Listed here are 12 crystals of two elements together with their density and degree of spin polarisation near the Fermi level, as calculated in SIESTA at the vdW-DF-C09 level.

```json
[
  {"crystal": "FeBr2", "structure": "rutile", "density (g/cm³)": 5.16, "degree of spin polarisation (%)": 99},
  {"crystal": "Fe2Ni", "structure": "antifluorite", "density (g/cm³)": 7.18, "degree of spin polarisation (%)": 71},
  {"crystal": "Fe3Si", "structure": "Cu3Au type", "density (g/cm³)": 7.31, "degree of spin polarisation (%)": 54},
  {"crystal": "CrSb2", "structure": "Pnnm", "density (g/cm³)": 7.47, "degree of spin polarisation (%)": 77},
  {"crystal": "Fe4N", "structure": "Pm-3m", "density (g/cm³)": 7.66, "degree of spin polarisation (%)": 35},
  {"crystal": "Mn4N", "structure": "Pm-3m", "density (g/cm³)": 7.68, "degree of spin polarisation (%)": 59},
  {"crystal": "Ni4N", "structure": "Pm-3m", "density (g/cm³)": 8.25, "degree of spin polarisation (%)": 44},
  {"crystal": "CoCu", "structure": "Cmmm", "density (g/cm³)": 9.24, "degree of spin polarisation (%)": 66},
  {"crystal": "Ni3Pt", "structure": "Cu3Au type", "density (g/cm³)": 13.14, "degree of spin polarisation (%)": 65},
  {"crystal": "FePt", "structure": "R-3m", "density (g/cm³)": 15.23, "degree of spin polarisation (%)": 52},
  {"crystal": "CoPt", "structure": "CsCl type", "density (g/cm³)": 15.91, "degree of spin polarisation (%)": 81},
  {"crystal": "NiPt", "structure": "WC type", "density (g/cm³)": 16.04, "degree of spin polarisation (%)": 75}
]
```

In terms of degree of spin polarisation near the Fermi level, FeBr2 comes top with 99 % and Fe4N bottom with 35 %. Within this set, the degree of spin polarisation near the Fermi level and the density vary largely independently of each other. Splitting the table, the 3 crystals that contain nitrogen give a mean degree of spin polarisation near the Fermi level of 46 %, while the others give 71 %.